**Survey of crystals of space group I-4m2 with respect to volume per atom and band gap**

The table below lists the volume per atom and band gap of 8 crystals of space group I-4m2, calculated with PBE in GPAW. Volumes calculated with PBE tend to be slightly larger than measured ones, so the resulting densities are somewhat low.

\begin{tabular}{lrr}
\hline
crystal & volume per atom (Å³) & band gap (eV) \\
\hline
NaAlH4 & 12.193 & 2.215 \\
AlIn2As2N & 22.440 & 0.000 \\
CO2 & 8.242 & 7.574 \\
HfNbGe2O8 & 11.875 & 0.000 \\
SnSb2Te2S2 & 28.783 & 0.000 \\
Si2SnC3 & 12.281 & 1.148 \\
HfTiSi2O8 & 10.618 & 2.512 \\
Sc2AsPO8 & 11.432 & 3.935 \\
\hline
\end{tabular}

The 4 crystals that contain oxygen have a mean band gap of 3.505 eV, compared with 0.841 eV for the remaining ones. Across the table, the band gap tends to decrease as the volume per atom increases, though not in every case. The tendency does not hold for Si2SnC3 and HfNbGe2O8: with 12.281 Å³ the volume per atom of Si2SnC3 is larger than the 11.875 Å³ of HfNbGe2O8, while the band gap of Si2SnC3, 1.148 eV, is larger than that of HfNbGe2O8, 0.000 eV.